# Calculated values of volume per atom and density across crystals that contain oxygen

This table summarises the volume per atom and density of 8 crystals that contain oxygen. Each value comes from an r2SCAN calculation run in VASP 6.6.1.

```
crystal     structure  volume per atom (Å³)  density (g/cm³)
Ta2FeO6      P4_2/mnm                11.580              8.2
Hf2NbFeO8        Cmm2                11.779              7.4
SrCaGaSbO6        I-4                11.902              5.8
ScFeBi2O6         R-3                13.174              7.7
Sr2ScNbO6      P4/mmm                13.366              5.1
SrZr2PbO6       Fm-3m                14.314              6.7
SiGeO4             Pc                15.406              3.0
SnSiO4           Pmma                22.095              2.6
```

In terms of density, the extremes are Ta2FeO6 (8.2 g/cm³) and SnSiO4 (2.6 g/cm³). On the whole, the density tends to fall as the volume per atom rises. Compare ScFeBi2O6 with Hf2NbFeO8: the former has the larger volume per atom, at 13.174 Å³ against 11.779 Å³, but its density of 7.7 g/cm³ is higher than the 7.4 g/cm³ of Hf2NbFeO8. Density is the mean atomic mass divided by the volume per atom, so ScFeBi2O6 can be denser than Hf2NbFeO8 despite its larger volume per atom. Its atoms average 61.5 u, compared with 52.8 u for Hf2NbFeO8. Averaged over the 3 crystals that contain iron, the density is 7.8 g/cm³. The remaining crystals average 4.6 g/cm³. Although the volume per atom of ScFeBi2O6 (13.174 Å³) is close to that of Sr2ScNbO6 (13.366 Å³), their density differs markedly: 7.7 g/cm³ against 5.1 g/cm³. These results say nothing about whether every crystal listed can actually be made. Some are known only as calculated structures.